This table presents the density and volume per atom of 16 crystals of space group Pmc2_1. The values were computed with LDA using SIESTA 5.4.2. Unlike the other columns, the mean atomic mass is determined by the formula alone and was not calculated.

| crystal | density (g/cm³) | mean atomic mass (u) | volume per atom (Å³) |
|---|---|---|---|
| Li2BrCl | 2.504 | 32.31 | 21.43 |
| AlInP2 | 3.760 | 50.94 | 22.50 |
| Sn2TeS3 | 5.297 | 76.87 | 24.10 |
| FePdB2 | 8.726 | 45.97 | 8.75 |
| GaInSbP | 5.329 | 84.32 | 26.27 |
| TaVGe4 | 9.284 | 87.07 | 15.57 |
| CoNiSiGe | 7.546 | 54.59 | 12.01 |
| TiVO4 | 2.971 | 27.13 | 15.17 |
| VWGe4 | 9.677 | 87.55 | 15.02 |
| LiTeH | 3.554 | 45.18 | 21.11 |
| TaIrSi2 | 12.639 | 107.33 | 14.10 |
| CdTiO3 | 6.494 | 41.65 | 10.65 |
| HgCdTe2 | 7.037 | 142.05 | 33.52 |
| AlIn3N4 | 6.413 | 53.43 | 13.84 |
| NiPtSi2 | 9.811 | 77.49 | 13.11 |
| PdPtGe2 | 11.692 | 111.69 | 15.86 |

At the upper end of the range of densities stands TaIrSi2 with 12.639 g/cm³, and at the lower end Li2BrCl with 2.504 g/cm³. A higher density is usually accompanied by a higher mean atomic mass in this table. Not every crystal fits. FePdB2 has a higher density than GaInSbP (8.726 g/cm³ against 5.329 g/cm³), but a lower mean atomic mass (45.97 u against 84.32 u). Although its atoms are heavier, GaInSbP is the less dense of the two because they take up more room, with a volume per atom of 26.27 Å³ against 8.75 Å³ for FePdB2. The 3 crystals that contain silicon have a mean density of 9.999 g/cm³, compared with 6.364 g/cm³ for the others.